Calculated distance to the site's neighbours and change in volume per atom for point defects in crystals that contain oxygen

The table contains 13 point defects in crystals that contain oxygen together with their distance to the site's neighbours and change in volume per atom, which were calculated with PET-OMat-S in UPET 0.3.1.

| crystal | crystal structure | defect | mean distance to neighbours (Å) | change in volume (%) |
|---|---|---|---|---|
| Bi2TeO2 | I4/mmm | 25% P | 2.61 | 10.081 |
| MgZn2O3 | R3 | 8.33% Cl | 2.51 | 6.380 |
| Sc2O3 | R-3c | 6.25% Pb | 2.35 | 2.106 |
| SnO2 | rutile | 12.5% F | 2.29 | 5.649 |
| RuO2 | rutile | 6.25% Cd | 2.19 | 1.923 |
| BaTiO3 | R3m | 25% In | 2.18 | 3.393 |
| HfO2 | P2_1/c | 25% Cu | 2.16 | -2.199 |
| Zn2Sn3O8 | P6_3mc | N-doped, cell of 26 atoms | 2.11 | 0.204 |
| Ba2YTaO6 | Fm-3m | Sn-doped, cell of 40 atoms | 2.09 | 0.259 |
| Ba2NbRuO6 | P4/mmm | 16.7% N | 2.09 | 1.144 |
| Bi2SeO2 | I4/mmm | Nb-doped, cell of 25 atoms | 2.06 | -1.972 |
| Cu2O | Pn-3m | Mn-doped, cell of 24 atoms | 1.97 | 1.729 |
| LiNiO2 | I4_1/amd | 12.5% Ge | 1.93 | 1.019 |

The largest distance to the site's neighbours in the table was found for Bi2TeO2 with 25% P, at 2.61 Å, while the smallest distance to the site's neighbours was that of LiNiO2 with 12.5% Ge, at 1.93 Å. Crystals with a larger distance to the site's neighbours tended to have a larger change in volume per atom as well. The trend was broken by HfO2 with 25% Cu and Mn-doped Cu2O: although the distance to the site's neighbours of HfO2 with 25% Cu (2.16 Å) was larger than that of Mn-doped Cu2O (1.97 Å), its change in volume per atom (-2.199 %) was smaller than that of Mn-doped Cu2O (1.729 %). For BaTiO3 with 25% In and HfO2 with 25% Cu, the distance to the site's neighbours was nearly equal, 2.18 Å against 2.16 Å, yet the change in volume per atom differed clearly, 3.393 % against -2.199 %.